Calculated outward shift of the neighbours and defect formation energy for oxygen vacancies

Listed here are 10 oxygen vacancies together with their outward shift of the neighbours and defect formation energy. The values were computed with PBE in VASP.

```
crystal	crystal structure	defect	mean outward shift of neighbours (Å)	defect formation energy (eV)
AlGaIn2O6	P-6m2	O vacancy (next to 3 Ga), cell of 29 atoms	-0.1	4.1
Ta2O5	Cmmm	O vacancy (site 1 of 3), cell of 27 atoms	0.1	5.8
ScTaO4	Cmmm	O vacancy (next to 1 Sc and 2 Ta), cell of 23 atoms	0.0	6.3
CdMoSnO6	P312	O vacancy, cell of 26 atoms	0.3	3.5
Ti3NbO8	Pmm2	O vacancy (site 2 of 6), cell of 23 atoms	-0.1	6.0
TiO2	Fd-3m	O vacancy, cell of 23 atoms	-0.1	6.1
SiGeO4	Cmmm	O vacancy (next to 2 Ge and 1 Si), cell of 23 atoms	-0.1	4.4
Hf3WO8	Amm2	O vacancy (site 4 of 6), cell of 23 atoms	-0.1	4.5
RhIrO4	Cmmm	O vacancy (next to 1 Ir and 2 Rh), cell of 23 atoms	-0.1	3.1
LiInMo3O8	P3m1	O vacancy (next to 1 Li), cell of 25 atoms	0.0	5.4
```

Of all entries, the O vacancy in ScTaO4 has the highest defect formation energy (6.3 eV) and the O vacancy in RhIrO4 the lowest (3.1 eV). In this table the defect formation energy and the outward shift of the neighbours show no clear relation.